Listed below are the formation energy, band gap and bulk modulus of 9 crystals of space group P4/mmm that contain lead, each of them calculated at the LDA level with the unnamed code.

```
crystal     formation energy (eV/atom)  band gap (eV)  bulk modulus (GPa)
CaSn2PbO6                      -2.0270           1.89               176.8
SrSn2PbO6                      -2.0901           1.71               175.2
GeSnPb2Se4                     -0.3846           0.00                60.3
CsPbBrCl2                      -1.5999           1.24                28.1
Sc2CoPb                        -0.4087           0.00                87.1
Ge2SnPbSe4                     -0.2960           0.00                62.6
CsPbBr2Cl                      -1.5506           1.21                26.8
CaTi2PbO6                      -3.0439           1.92               204.8
TiRuPb2O6                      -1.9489           0.00               215.1
```

The band gap and the formation energy tend to run in opposite directions here: a larger band gap usually goes together with a lower formation energy. The comparison between CsPbBr2Cl and TiRuPb2O6 does not fit this picture. The band gap of CsPbBr2Cl is 1.21 eV, larger than the 0.00 eV of TiRuPb2O6, but the formation energy of CsPbBr2Cl is higher, at -1.5506 eV/atom compared with -1.9489 eV/atom. The 4 crystals that contain oxygen have a mean band gap of 1.38 eV, while the remaining ones have a mean of 0.49 eV.